### Results for crystals of space group R-3c that contain bromine: formation energy, density and lattice parameter c

You'll find 7 crystals of space group R-3c that contain bromine listed below together with their formation energy, density and lattice parameter c, each calculated with PBEsol using VASP.

| crystal | formation energy (eV/atom) | density (g/cm³) | c (Å) |
|---|---|---|---|
| Au2Br3 | -0.06 | 8.4 | 18.39 |
| Cs6Br4O | -1.70 | 4.1 | 17.22 |
| Li2Br3 | -1.20 | 3.8 | 16.53 |
| Rb6Br4O | -1.65 | 3.5 | 16.40 |
| K2Br3 | -1.29 | 3.0 | 15.99 |
| K6Br4O | -1.65 | 2.7 | 15.68 |
| Na2Br3 | -1.17 | 3.4 | 15.31 |

The lattice parameter c ranges from 15.31 Å for Na2Br3 up to 18.39 Å for Au2Br3. In most cases a larger lattice parameter c goes with a higher density, although there are exceptions. The trend breaks down for K2Br3 and Na2Br3. Although K2Br3 has the larger lattice parameter c of the two (15.99 Å and 15.31 Å), its density is lower than that of Na2Br3 (3.0 g/cm³ and 3.4 g/cm³).